### Crystals of space group Cm and their calculated minimum direct gaps

This table reports calculated minimum direct gaps for 10 crystals of space group Cm. The calculations were made with rev-vdW-DF2 in Quantum ESPRESSO. The column of mean atomic masses is derived from the formulas alone. Calculations of this kind do not show whether all of these crystals can be made, and some of them exist only on paper.

```
crystal    mean atomic mass (u)  minimum direct gap (eV)
ZnSnO2                    54.02                      2.1
Mg2GePbO4                 49.05                      1.9
Zn5Ge3O8                  42.05                      0.5
W4Te7Se                  142.29                      0.9
B3AsN2                    22.56                      1.5
Tl6SbPO6                 105.36                      1.0
W3Se2S4                   93.08                      1.7
GaB3AsN3                  27.39                      0.4
ZnGeO2                    42.50                      2.4
CdSn7O8                   66.96                      0.3
```

Sorting the crystals by mean atomic mass does not bring their minimum direct gaps into any recognizable pattern. The minimum direct gap is largest for ZnGeO2 and smallest for CdSn7O8, with values of 2.4 eV and 0.3 eV.